Young's modulus and bulk modulus in a set of crystals that contain lithium

For 10 crystals that contain lithium, the Young's modulus and bulk modulus were calculated with MACE-MPA-0 using MACE. The results are collected in the following table.

| crystal | structure | Young's modulus (GPa) | bulk modulus (GPa) |
|---|---|---|---|
| LiAl2FeNi2 | Pm | 130.03 | 108.12 |
| Li4Mg2SiGeO8 | Pm | 118.02 | 85.81 |
| Li4FeCuO4 | P2/m | 107.36 | 76.06 |
| Li4Sc2BiSbS8 | P-1 | 64.28 | 47.59 |
| NaLiV2Se4 | P2/m | 48.70 | 43.26 |
| Li9Si4 | P6_3/mmc | 67.75 | 39.83 |
| Li3LaMn2 | P6/mmm | 42.91 | 34.85 |
| LiAg3Cl4 | C2/m | 17.27 | 34.16 |
| Li2HgSiTeSe3 | P1 | 31.34 | 26.67 |
| NaLi2TlTe3 | P4/mmm | 23.39 | 25.30 |

The crystals LiAl2FeNi2 and LiAg3Cl4 mark the two ends of the range in Young's modulus, with 130.03 GPa and 17.27 GPa, respectively. The bulk modulus and the Young's modulus show a broad tendency to go together. Crystals with a higher bulk modulus mostly also have a higher Young's modulus. Against this tendency, Li4Sc2BiSbS8 has a higher bulk modulus than Li9Si4 (47.59 GPa and 39.83 GPa) but a lower Young's modulus (64.28 GPa and 67.75 GPa).